The work function and density of states near the Fermi level given here for 13 films with (110) faces that contain tin are computed values. They come from PBEsol calculations carried out with Quantum ESPRESSO 7.5.

| crystal | crystal structure | film | work function (eV) | DOS within 0.2 eV of the Fermi level (states/eV per atom) |
|---|---|---|---|---|
| IrSnO4(110) | I4_1md | 6.9 Å | 6.3 | 0.42 |
| CuAu2Sn(110) | P4mm | 10.1 Å | 4.8 | 0.39 |
| Ti2Ni2GeSn(110) | – | 8 Å, Sn at the surface | 4.6 | 0.69 |
| CoAg2Sn(110) | F-43m | 6.7 Å | 4.6 | 1.03 |
| Ni4Au2SnBi(110) | – | 9 Å, Bi at the surface | 4.5 | 0.63 |
| Al4Cu3Sn2(110) | – | 12 Å, Sn at the surface | 4.4 | 0.32 |
| MnCoSn2(110) | Heusler | 8.9 Å | 4.4 | 0.64 |
| Sn(110) | I4_1/amd | 10.3 Å | 4.3 | 0.62 |
| SiSn3(110) | I-42d | 11.2 Å | 4.2 | 0.39 |
| CuSn4(110) | Ccce | 8.3 Å | 4.1 | 0.40 |
| Pd3Sn10Pb2(110) | – | 8 Å, Pb at the surface | 4.0 | 0.45 |
| SrSnP(110) | P4/nmm | 9.2 Å | 3.5 | 0.24 |
| LiMgSn(110) | half-Heusler | 4.5 Å | 3.4 | 0.80 |

Within this set, the work function does not follow the density of states near the Fermi level in any evident way.